# Calculated surface energy and density of states near the Fermi level of films with (100) faces

Consider the following 13 films with (100) faces. Their surface energy and density of states near the Fermi level were calculated using VASP at the r2SCAN level, and the results are given in the table.

| crystal | crystal structure | film | surface energy (J/m²) | DOS within 0.2 eV of the Fermi level (states/eV per atom) |
|---|---|---|---|---|
| La2Ni2Sn(100) | P4/mbm | 11.2 Å | 1.10 | 0.604 |
| Nb3Al8(100) | C2/m | 9.2 Å | 2.02 | 0.408 |
| TaNb4Ru5(100) | C2/m | 6.6 Å | 2.59 | 0.813 |
| Ti2NiPtSi2(100) | Pmn2_1 | 5.6 Å | 2.54 | 0.880 |
| Hf2TaSi2(100) | P4/mbm | 6.8 Å | 2.79 | 0.763 |
| Nb2Ni(100) | I4/mcm | 9.2 Å | 2.64 | 1.150 |
| TaMoO4(100) | Cmmm | 6.9 Å | 1.05 | 0.610 |
| TiWO4(100) | Pmn2_1 | 8.5 Å | 1.36 | 0.345 |
| YCu2Si2(100) | I4/mmm | 7.9 Å | 1.77 | 0.383 |
| Al6CuRu2(100) | C2/m | 12.5 Å | 1.70 | 0.358 |
| Ta8Pd(100) | I4/mmm | 14.4 Å | 3.30 | 0.927 |
| Nb8Au(100) | I4/mmm | 14.5 Å | 2.90 | 1.060 |
| SiC(100) | Pmma | 7.5 Å | 1.84 | 0.250 |

The surface energy and the density of states near the Fermi level broadly rise together: the crystals with a higher surface energy are, for the most part, those with a higher density of states near the Fermi level. Compare SiC(100) with TaMoO4(100). The surface energy of SiC(100) is higher (1.84 J/m² against 1.05 J/m²), while its density of states near the Fermi level is lower (0.250 states/eV per atom against 0.610 states/eV per atom).